## Crystals of space group R3: band gaps

Here are 11 crystals of space group R3. We calculated their band gaps with vdW-DF-cx, using SIESTA 5.4.2. The geometries here were relaxed with PBE+D3(BJ) first. These calculations used them as they were. Don't count the mean atomic mass as a result. It comes from the formula alone.

| crystal | band gap (eV) | mean atomic mass (u) |
|---|---|---|
| BiSbI6 | 2.164 | 137 |
| SnPbI6 | 0.560 | 136 |
| InSbI6 | 1.338 | 125 |
| YSbI6 | 2.494 | 122 |
| SbAsI6 | 1.851 | 120 |
| ScSbI6 | 2.084 | 116 |
| CrWGe2Te6 | 0.000 | 115 |
| BSbN2 | 2.349 | 40 |
| InBN2 | 0.000 | 38 |
| ScBN2 | 0.593 | 21 |
| AlBN2 | 2.039 | 16 |

Split the table. The 6 crystals that contain antimony have a mean band gap of 2.047 eV. The others have 0.638 eV. Compare the band gap with the mean atomic mass. There's no clear pattern in this table.